Calculations with LDA in VASP 6.6.1 supply the volume per atom, degree of spin polarisation near the Fermi level and maximum atomic spin moment of 10 crystals of four elements, and these values make up the table below.

| crystal | structure | volume per atom (Å³) | degree of spin polarisation (%) | max. spin moment of an atom (μB) |
|---|---|---|---|---|
| Mn6GaPdN2 | Fm-3m | 10.056 | 2 | 0.28 |
| TiFeNiRe | P4mm | 12.296 | 2 | 0.94 |
| MnFeNiPt | Cmmm | 11.560 | 4 | 2.39 |
| Mn2Fe4CoNi | R3m | 10.288 | 11 | 2.06 |
| FeCoNiPt | P2/m | 11.648 | 41 | 2.71 |
| Mn2Al2SiPb | P4mm | 15.376 | 60 | 1.39 |
| Mn2Al2SnPb | P4mm | 16.811 | 66 | 1.59 |
| Mn2Al2GePb | P4mm | 15.706 | 67 | 1.55 |
| CeZnSbO | P4/nmm | 19.076 | 93 | 0.85 |
| CsKMoF6 | F-43m | 16.831 | 100 | 1.60 |

In most cases, the crystals whose volume per atom is larger are also those whose degree of spin polarisation near the Fermi level is higher. The tendency does not hold in every case. Compare TiFeNiRe and Mn2Fe4CoNi: the former has the larger volume per atom (12.296 Å³ against 10.288 Å³), but its degree of spin polarisation near the Fermi level is lower (2 % against 11 %).